# Minimum direct gap, ionisation energy and electron affinity of films that contain selenium

This brief covers 8 films that contain selenium. For each, it gives minimum direct gap, ionisation energy and electron affinity. The values come from SCAN calculations run in VASP. All crystal structures come from an earlier relaxation with r2SCAN.

| crystal | crystal structure | film | minimum direct gap (eV) | ionisation energy (eV) | electron affinity (eV) |
|---|---|---|---|---|---|
| HgSe(110) | zinc blende | 17.4 Å | 0.2 | 5.426 | 5.223 |
| Cd2TeSe(11-20) | P3m1 | 4.4 Å | 2.5 | 5.943 | 3.464 |
| Cs2SeBr6(111) | Fm-3m | 18.5 Å | 2.2 | 6.451 | 4.260 |
| ZrSeS(110) | Imma | 10.7 Å | 0.9 | 6.024 | 5.159 |
| ZnHgTeSe(11-20) | P3m1 | 12.9 Å | 0.8 | 5.487 | 4.654 |
| MgSe(001) | rock salt | 10.9 Å | 3.0 | 5.641 | 3.007 |
| BaSe(110) | rock salt | 9.3 Å | 2.5 | 4.094 | 1.783 |
| Ag3PSe4(100) | Pmn2_1 | 15.7 Å | 1.3 | 5.527 | 4.333 |

At the top of the minimum direct gap range is MgSe(001), with 3.0 eV. At the bottom is HgSe(110), with 0.2 eV. Sorting by minimum direct gap roughly reverses the order by electron affinity. The crystals with a larger minimum direct gap mostly show a smaller electron affinity. Compare ZrSeS(110) with ZnHgTeSe(11-20). The minimum direct gap of ZrSeS(110) is larger, at 0.9 eV against 0.8 eV. The electron affinity of ZrSeS(110) is larger, at 5.159 eV against 4.654 eV. This breaks the trend.